### Table of band gap and density for crystals of space group Pm

This table gives 8 crystals of space group Pm with their band gap and density, calculated in the unnamed plane-wave code with r2SCAN+rVV10. The mean atomic mass column comes from the formula, not from the calculations.

| crystal | band gap (eV) | density (g/cm³) | mean atomic mass (u) |
|---|---|---|---|
| CrMoO6 | 2.255 | 3.574 | 30.5 |
| Ge2Sn2Se3S | 1.017 | 5.454 | 81.5 |
| Al2Bi2Te3S3 | 0.657 | 5.880 | 95.1 |
| Ge3PbSe4 | 0.331 | 5.933 | 92.6 |
| Ga2Bi2Te3S3 | 0.220 | 6.408 | 103.6 |
| In2Bi2Te3S3 | 0.681 | 6.472 | 112.7 |
| Nb2WMoSe6S2 | 0.000 | 6.673 | 83.6 |
| Ni5Pt2IrSi8 | 0.000 | 8.836 | 68.8 |

On the whole, band gap runs against density: the higher the density, the smaller the band gap, with exceptions. Compare In2Bi2Te3S3 and Ge3PbSe4. In2Bi2Te3S3 has a higher density (6.472 g/cm³ vs 5.933 g/cm³), but its band gap is larger: 0.681 eV vs 0.331 eV. Density spans from 3.574 g/cm³ for CrMoO6 to 8.836 g/cm³ for Ni5Pt2IrSi8.